### Table of density of states near the Fermi level, change in volume per atom and distance to the site's neighbours for point defects in crystals that contain titanium

The table below lists density of states near the Fermi level, change in volume per atom and distance to the site's neighbours for 10 point defects in crystals that contain titanium, calculated with PBEsol in VASP 6.6.1.

| crystal | crystal structure | defect | DOS within 0.4 eV of the Fermi level (states/eV per atom) | change in volume (%) | mean distance to neighbours (Å) |
|---|---|---|---|---|---|
| TiTaAl2 | Cmmm | Zr-doped, cell of 36 atoms | 0.6 | 0.91 | 2.8759 |
| LaTi2O6 | I-42m | Sr-doped, cell of 36 atoms | 0.5 | 0.49 | 2.7865 |
| Ti2Al5 | R-3m | 20% Si | 0.7 | -2.67 | 2.7791 |
| Ti3AlCu6 | Amm2 | 8.33% Co | 0.7 | -0.97 | 2.7613 |
| TiAl3NiPt | Amm2 | 25% Mg | 0.5 | 0.66 | 2.7466 |
| TiPdSi2 | Pmn2_1 | Ge-doped, cell of 32 atoms | 0.5 | 0.67 | 2.6982 |
| Ti2NbWO8 | Pm | 12.5% F | 0.5 | 2.16 | 2.1483 |
| TiMoN2 | P-6 | 16.7% Nb | 0.2 | 0.67 | 2.1346 |
| Sr2TiRuO6 | I4/m | 8.33% F | 0.3 | 1.15 | 2.0843 |
| TiH2 | fluorite | O-doped, cell of 24 atoms | 0.4 | 3.28 | 1.9286 |

The largest change in volume per atom in the table belongs to O-doped TiH2 (3.28 %), the smallest to Ti2Al5 with 20% Si (-2.67 %). Broadly, a larger distance to the site's neighbours comes with a smaller change in volume per atom in this table, although the pattern is not strict.

Compare Zr-doped TiTaAl2 and Ti3AlCu6 with 8.33% Co: distance to the site's neighbours 2.8759 Å and 2.7613 Å, change in volume per atom 0.91 % and -0.97 %. Here the crystal with the larger distance to the site's neighbours has the larger change in volume per atom, against the trend. A pair close in distance to the site's neighbours but not in change in volume per atom is Sr-doped LaTi2O6 and Ti2Al5 with 20% Si: distance to the site's neighbours 2.7865 Å and 2.7791 Å, change in volume per atom 0.49 % and -2.67 %. For the 4 entries that contain aluminium, the mean change in volume per atom is -0.52 %. The remaining entries give 1.40 %.